# Minimum direct gap, surface energy, electron affinity and ionisation energy of films that contain gallium

We calculated the minimum direct gap, surface energy, electron affinity and ionisation energy of 11 films that contain gallium with PBEsol in VASP 6.6.1, and the results are listed below.

| crystal | crystal structure | film | minimum direct gap (eV) | surface energy (J/m²) | electron affinity (eV) | ionisation energy (eV) |
|---|---|---|---|---|---|---|
| Al2Ga3Sb4As(100) | Imm2 | 8.6 Å | 0.47 | 0.60 | 4.22 | 4.68 |
| GaIn2AsP2(010) | Imm2 | 18.4 Å | 0.77 | 0.71 | 4.19 | 4.97 |
| AlGa2As3(010) | Cm | 18.1 Å | 0.94 | 0.78 | 4.21 | 5.03 |
| Al3Ga3Sb2As3P(010) | Cm | 18.4 Å | 0.94 | 0.66 | 4.29 | 4.92 |
| Al2GaAs3(100) | I-4m2 | 10.1 Å | 1.20 | 0.78 | 4.53 | 5.21 |
| AlGaIn2O6(11-20) | R-3 | 7.9 Å | 1.38 | 1.04 | 5.15 | 6.54 |
| AlGa2In2P5(010) | Cm | 7.9 Å | 1.46 | 0.78 | 4.14 | 5.40 |
| GaN(001) | rock salt | 12.7 Å | 1.64 | 1.06 | 4.57 | 4.74 |
| AlGaHgO4(11-20) | R3m | 4.7 Å | 1.85 | 0.42 | 4.99 | 6.83 |
| SrAlGaSe4(101) | P4/nbm | 9.6 Å | 1.93 | 0.61 | 3.79 | 5.70 |
| LiGaS2(100) | Pmn2_1 | 13.3 Å | 2.36 | 0.38 | 3.82 | 6.04 |

Looking down the ionisation energy column, the largest value belongs to AlGaHgO4(11-20) (6.83 eV) and the smallest to Al2Ga3Sb4As(100) (4.68 eV). If you sort the crystals by ionisation energy, the minimum direct gap generally climbs along with it, if not at every single step.

Not every crystal fits, though. AlGa2As3(010) has a higher ionisation energy than GaN(001) (5.03 eV against 4.74 eV), yet a smaller minimum direct gap (0.94 eV against 1.64 eV). The ionisation energy of Al2Ga3Sb4As(100), 4.68 eV, is very close to that of GaN(001), 4.74 eV. Their minimum direct gap is not: 0.47 eV for Al2Ga3Sb4As(100) and 1.64 eV for GaN(001).